**Layer spacing and ionisation energy: values for sheets that contain hydrogen**

For each of 12 sheets that contain hydrogen, the table records the layer spacing and ionisation energy as calculated with rev-vdW-DF2 in VASP 6.6.1.

| crystal | form | layer spacing (Å) | ionisation energy (eV) |
|---|---|---|---|
| Mg2H2O3 | 2 layers | 7.3769 | 3.968 |
| ZnCdH4O4 | 2 layers | 4.6098 | 4.269 |
| CdH2O2 | 4 layers | 4.6173 | 4.468 |
| MgH2O2 | 2 layers | 4.6693 | 4.610 |
| Si3H | parallel, H over a hollow | 11.2536 | 4.828 |
| LiHO | 2 layers | 4.3305 | 5.156 |
| SiH | 4 layers | 4.9801 | 5.317 |
| ScHO2 | 3 layers | 6.4899 | 5.493 |
| AlHO2 | 2 layers | 6.0191 | 5.772 |
| LiH2NO3 | 2 layers | 7.1532 | 5.853 |
| PbHClO | 2 layers | 6.4983 | 6.097 |
| SnPHO3 | 2 layers | 6.1013 | 6.185 |

Within this set, knowing the layer spacing of a crystal says little about its ionisation energy. No crystal in the table exceeds the ionisation energy of SnPHO3, which is 6.185 eV, and none falls below that of Mg2H2O3, which is 3.968 eV.